Below you'll find work function and density of states near the Fermi level for 10 films with (001) faces. These are calculated values. I used SIESTA with WC. Before these runs, the structures were relaxed with a different method, PBEsol.

```
crystal,crystal structure,film,work function (eV),DOS within 0.2 eV of the Fermi level (states/eV per atom)
Ti3CN2(001),Immm,9.0 Å,2.7,0.470
TiN(001),rock salt,10.5 Å,2.8,0.411
Nb3Al4W3Si8(001),–,"12 Å, Al at the surface",3.1,0.494
MnSi(001),P2_13,6.7 Å,4.2,0.578
Fe2MoB4(001),Immm,6.3 Å,4.3,0.500
ZrNi4As2(001),P4_2/mnm,9.3 Å,4.4,0.824
AlCo(001),P2_13,6.8 Å,4.4,1.371
TaW2Mo(001),C2/c,9.0 Å,4.5,0.672
TaW2(001),Fmmm,20.3 Å,4.6,0.533
NiPd(001),C2/m,8.6 Å,4.9,1.493
```

Crystals with a higher density of states near the Fermi level mostly have a larger work function as well. It's a tendency, not a rule. TaW2(001) and ZrNi4As2(001) are a counterexample. With 0.824 states/eV per atom against 0.533 states/eV per atom, ZrNi4As2(001) has the higher density of states near the Fermi level. But its work function is smaller: 4.4 eV, against 4.6 eV for TaW2(001).

Of all these crystals, NiPd(001) has the largest work function and Ti3CN2(001) the smallest. The values are 4.9 eV and 2.7 eV. Nb3Al4W3Si8(001) and Fe2MoB4(001) have nearly the same density of states near the Fermi level, 0.494 states/eV per atom and 0.500 states/eV per atom. Their work functions differ clearly: 3.1 eV against 4.3 eV.